Survey of work function and density of states near the Fermi level in films that contain tantalum

For this screening we calculated the work function and density of states near the Fermi level of 11 films that contain tantalum using r2SCAN as implemented in the unnamed code, and the results are collected in the table. The geometries used here come from an earlier relaxation with PBE.

```
crystal,crystal structure,film,work function (eV),DOS within 0.2 eV of the Fermi level (states/eV per atom)
TaVC2(11-20),R-3m,6.2 Å,4.2,0.522
Ta4NbC5(100),C2/m,4.6 Å,4.5,0.371
ZrHf2TaSi4(010),–,"11 Å, Ta at the surface",4.5,0.601
TaWN2(100),Imm2,7.3 Å,4.7,0.408
TiTaSi4(110),C2/m,6.9 Å,3.6,0.577
TaWO4(100),P-42_1m,7.5 Å,4.8,0.145
TiTaAl8(110),P2/m,7.6 Å,4.2,0.513
TaW3(0001),R-3m,4.6 Å,3.8,1.047
Ta3Mo3N4(110),P4mm,8.6 Å,3.5,0.541
Ti3Ta3Cu2Ru4(10-10),P-3m1,7.6 Å,4.0,0.772
TaN(11-20),–,"7 Å, Ta at the surface",4.6,0.496
```

Crystals with a larger work function mostly have a lower density of states near the Fermi level, though the trend is not strict. Compare Ti3Ta3Cu2Ru4(10-10) with Ta3Mo3N4(110): the work function is larger for Ti3Ta3Cu2Ru4(10-10) (4.0 eV against 3.5 eV), while the density of states near the Fermi level is higher (0.772 states/eV per atom against 0.541 states/eV per atom). The same happens with ZrHf2TaSi4(010) and TaVC2(11-20). Although ZrHf2TaSi4(010) has the larger work function of the two (4.5 eV versus 4.2 eV), its density of states near the Fermi level is higher, with 0.601 states/eV per atom for ZrHf2TaSi4(010) against 0.522 states/eV per atom for TaVC2(11-20). Among these crystals, TaW3(0001) has the highest density of states near the Fermi level, at 1.047 states/eV per atom, while TaWO4(100) has the lowest density of states near the Fermi level, at 0.145 states/eV per atom.